Calculations with r2SCAN in the unnamed code were carried out for 9 films that contain indium, and the resulting band gap, surface energy and electron affinity are collected below.

```
crystal           crystal structure    film  band gap (eV)  surface energy (J/m²)  electron affinity (eV)
Y3In2N5(11-20)                 R-3m   6.9 Å          0.839                   2.01                     2.8
ScAlIn2N4(010)                   Cm   3.4 Å          2.050                   1.39                     2.8
GaInP2(110)                  Pmn2_1  10.7 Å          1.586                   1.07                     3.2
In4AsP3(11-20)                 P3m1  10.5 Å          1.509                   0.60                     3.9
Al2Ga3InSb6(010)                 Cm  19.7 Å          0.772                   0.60                     4.0
InBPN(11-20)                   P3m1   8.4 Å          0.729                   0.75                     4.2
Al2In2PN3(010)                   Cm   5.3 Å          1.087                   1.23                     4.3
GaInSbN(11-20)                  R3m   7.7 Å          0.189                   0.31                     4.5
Ga2InAsP2(010)                 Imm2   6.0 Å          0.249                   0.88                     5.0
```

The electron affinity and the band gap tend to move in opposite directions, a larger electron affinity usually being accompanied by a smaller band gap. An exception is seen for In4AsP3(11-20) and Y3In2N5(11-20): In4AsP3(11-20) has the larger electron affinity of the two (3.9 eV against 2.8 eV), yet its band gap is larger (1.509 eV against 0.839 eV).